## Transverse speed of sound, bulk modulus and Poisson's ratio of crystals of space group C2/m

We calculate the transverse speed of sound, bulk modulus and Poisson's ratio of 17 crystals of space group C2/m with SevenNet-0 in SevenNet 0.13.0 and collect the values in the table below.

| crystal | transverse speed of sound (km/s) | bulk modulus (GPa) | Poisson's ratio |
|---|---|---|---|
| InSbOF5 | 1.44 | 23 | 0.32 |
| Sn6Te5Se | 1.83 | 39 | 0.27 |
| LiInO | 1.76 | 52 | 0.38 |
| Na3TiCo2O6 | 2.49 | 88 | 0.36 |
| CaMgCdO3 | 2.84 | 99 | 0.35 |
| La2YCu3O6 | 2.19 | 102 | 0.39 |
| LaYCu2O4 | 2.24 | 104 | 0.39 |
| Hf5As5O2 | 1.58 | 120 | 0.40 |
| GdGaO3 | 2.49 | 137 | 0.37 |
| Al3InO6 | 4.11 | 139 | 0.27 |
| Mg4SiSnO8 | 4.14 | 143 | 0.29 |
| Sc2Al2SiO8 | 4.25 | 157 | 0.32 |
| GeO2 | 3.74 | 164 | 0.29 |
| Lu2AlGaO6 | 3.21 | 165 | 0.29 |
| W2MoSi6 | 2.69 | 215 | 0.37 |
| SiGeSn2O8 | 4.23 | 216 | 0.29 |
| Zr2Hf3N5 | 2.98 | 270 | 0.34 |

Crystals with a higher bulk modulus mostly have a higher transverse speed of sound as well. W2MoSi6 breaks the pattern relative to Al3InO6. Its bulk modulus is higher (215 GPa against 139 GPa), and still its transverse speed of sound is lower (2.69 km/s against 4.11 km/s). Compare GdGaO3 and Al3InO6: similar bulk moduli (137 GPa, 139 GPa), clearly different transverse speeds of sound (2.49 km/s, 4.11 km/s).